For 6 point defects in crystals that contain zinc, the table reports the change in volume per atom, maximum gap near the Fermi level and distance to the site's neighbours, computed at the PBEsol level in VASP.

| crystal | crystal structure | defect | change in volume (%) | max. gap near the Fermi level (eV) | mean distance to neighbours (Å) |
|---|---|---|---|---|---|
| ZnI2O6 | P2_1 | 12.5% Si | −3.625 | 2.422 | 1.6323 |
| ZnSe | zinc blende | Cu-doped, cell of 32 atoms | −0.746 | 1.079 | 2.3800 |
| ZnO | rock salt | 12.5% N | −0.165 | 0.513 | 2.0990 |
| Zn2Al3GaO8 | R-3m | N-doped, cell of 28 atoms | 0.472 | 2.577 | 1.9474 |
| ZnS | R3m | 20% Au | 2.433 | 0.466 | 2.3965 |
| MgZnO2 | P3m1 | 5.56% Cl | 3.642 | 1.269 | 2.4623 |

Of the crystals listed, MgZnO2 with 5.56% Cl has the largest distance to the site's neighbours (2.4623 Å) and ZnI2O6 with 12.5% Si the smallest (1.6323 Å). A larger change in volume per atom goes, for most of the crystals, with a larger distance to the site's neighbours. One case that departs from this is N-doped Zn2Al3GaO8, whose change in volume per atom of 0.472 % exceeds the −0.746 % of Cu-doped ZnSe, while its distance to the site's neighbours of 1.9474 Å is smaller than the 2.3800 Å of Cu-doped ZnSe.